Scope: 11 crystals that contain copper. Quantities: mean nearest-neighbour distance and density. Method: PET-OMat-S+D3(BJ), run in UPET 0.3.1. Unlike the other columns, the mean atomic mass is fixed by the formula alone. These calculations do not show whether all of these crystals can be made. Some exist only on paper.

<table>
<tr><th>crystal</th><th>mean nearest-neighbour distance (Å)</th><th>mean atomic mass (u)</th><th>density (g/cm³)</th></tr>
<tr><td>SrCu2B2O6 (I4/mcm)</td><td>1.590</td><td>30.21</td><td>4.06</td></tr>
<tr><td>ScAlCu2O4 (C2/m)</td><td>1.884</td><td>32.88</td><td>4.81</td></tr>
<tr><td>CuAgF4 (P2_1/c)</td><td>1.907</td><td>41.23</td><td>5.25</td></tr>
<tr><td>LaCuS2 (P2_1/c)</td><td>2.449</td><td>66.64</td><td>5.59</td></tr>
<tr><td>ScCu3Se3 (R-3)</td><td>2.439</td><td>67.50</td><td>6.34</td></tr>
<tr><td>Ga5CuSe8 (P-42m)</td><td>2.416</td><td>74.57</td><td>5.28</td></tr>
<tr><td>Cu2WSe2S2 (P2)</td><td>2.294</td><td>76.14</td><td>5.81</td></tr>
<tr><td>TaCu3Se3S (R3m)</td><td>2.355</td><td>80.07</td><td>6.31</td></tr>
<tr><td>CuI (zinc blende)</td><td>2.580</td><td>95.22</td><td>5.98</td></tr>
<tr><td>TaCu3Te3Se (R3m)</td><td>2.488</td><td>104.17</td><td>7.26</td></tr>
<tr><td>CuAgI2 (P2_1/m)</td><td>2.686</td><td>106.30</td><td>6.49</td></tr>
</table>

The density ranges from 4.06 g/cm³ for SrCu2B2O6 to 7.26 g/cm³ for TaCu3Te3Se. The mean atomic mass and the density tend to rise together. Where the mean atomic mass is higher, the density is mostly higher. The tendency does not hold for Cu2WSe2S2 and ScCu3Se3. Although Cu2WSe2S2 has the higher mean atomic mass, 76.14 u against 67.50 u, its density of 5.81 g/cm³ is lower than the 6.34 g/cm³ of ScCu3Se3. Cu2WSe2S2 is less dense than ScCu3Se3 because its atoms take up more room (21.76 Å³ against 17.67 Å³ per atom). Density is mean atomic mass over volume per atom, and the volume ratio exceeds the mass ratio. The 5 crystals that contain selenium have a mean density of 6.20 g/cm³. The others average 5.36 g/cm³.